Volume per atom and band gap in a set of crystals of space group C2/m

All of the numbers in the following table come from calculations with r2SCAN, run in the unnamed plane-wave code. They give the volume per atom and band gap of 10 crystals of space group C2/m.

| crystal | volume per atom (Å³) | band gap (eV) |
|---|---|---|
| IrRu | 13.848 | 0.00 |
| NaNiO2 | 9.775 | 0.52 |
| TaIr5 | 14.685 | 0.00 |
| Na2CO3 | 11.230 | 4.84 |
| Al2NiRh | 13.082 | 0.00 |
| Li2CO3 | 8.881 | 5.29 |
| Ca4NbSbS8 | 24.505 | 0.00 |
| ZrHfSi2O8 | 12.747 | 3.21 |
| Sc2S3 | 21.360 | 1.44 |
| MgP2O6 | 11.231 | 5.88 |

Averaged over the 5 crystals that contain oxygen, the band gap is 3.95 eV. For all the other crystals, the average is 0.29 eV. There is a clear inverse trend between the band gap and the volume per atom. On the whole, the crystals with a larger band gap show a smaller volume per atom.

We should not expect the rule to hold for every pair. For Sc2S3 and Al2NiRh, the band gap values are 1.44 eV and 0.00 eV, so Sc2S3 has the larger one, but the volume per atom values are 21.360 Å³ and 13.082 Å³, and the volume per atom of Sc2S3 is larger. The tendency also fails for ZrHfSi2O8 compared with NaNiO2. Here ZrHfSi2O8 is the crystal with the larger band gap (3.21 eV versus 0.52 eV), and still its volume per atom is larger, since it comes to 12.747 Å³, whereas NaNiO2 has 9.775 Å³.